We calculated the effective hole mass and formation energy of 10 crystals that contain cadmium with PBEsol, using VASP 6.6.1, and the results are collected in the table. Unlike the other columns, the mean atomic mass needs no calculation beyond the chemical formula.

```
crystal      structure  mean atomic mass (u)  hole mass (mₑ)  formation energy (eV/atom)
Be3CdSe2S2        P3m1                  45.2             0.6                       -0.77
Al2CdSe4        spinel                  68.9             0.5                       -0.77
MgZnCdO3          P3m1                  41.7             0.4                       -1.69
CaZnCd2O4         Amm2                  49.3             0.4                       -1.57
Cd5PbSe3S3        P3m1                  91.9             0.4                       -0.52
Mg2Zn3CdSe6       P3m1                  69.2             0.4                       -0.81
ZnCd3SeS3         Imm2                  72.2             0.3                       -0.63
ZnCd3TeS3          R3m                  78.3             0.2                       -0.55
Cd2SeS          P6_3mc                  84.0             0.2                       -0.58
Cd6Te5Se          P3m1                 116.0             0.1                       -0.40
```

On the whole, crystals with a larger effective hole mass have a lower mean atomic mass, though there are exceptions. One exception is Al2CdSe4 compared with MgZnCdO3. Although the effective hole mass of Al2CdSe4 is larger, at 0.5 mₑ against 0.4 mₑ, its mean atomic mass of 68.9 u is higher than the 41.7 u of MgZnCdO3. The effective hole mass spans from 0.1 mₑ for Cd6Te5Se up to 0.6 mₑ for Be3CdSe2S2.